We report calculated band gaps for 7 crystals of space group P-1 that contain oxygen. Calculations used LDA in Quantum ESPRESSO. The calculations used structures relaxed at the r2SCAN level. The mean atomic mass is not a calculated quantity. It follows directly from the chemical formula.

```
crystal  band gap (eV)  mean atomic mass (u)
SrGe2O5            2.4                 39.11
LiHC2O2            3.1                 10.66
ZnH2SO5            4.4                 19.94
MgGe2O5            2.7                 31.20
ZnGe2O5            2.1                 36.33
BaGe2O5            2.2                 45.32
Hf2N2O             1.9                 80.20
```

In most cases the mean atomic mass is lower where the band gap is larger. SrGe2O5 deviates from this trend: its band gap (2.4 eV) exceeds that of ZnGe2O5 (2.1 eV), yet its mean atomic mass (39.11 u) is higher than that of ZnGe2O5 (36.33 u). Among the listed crystals, band gap is largest for ZnH2SO5 (4.4 eV) and smallest for Hf2N2O (1.9 eV). Averaged over the 4 crystals that contain germanium, the band gap is 2.4 eV. The other crystals average 3.1 eV.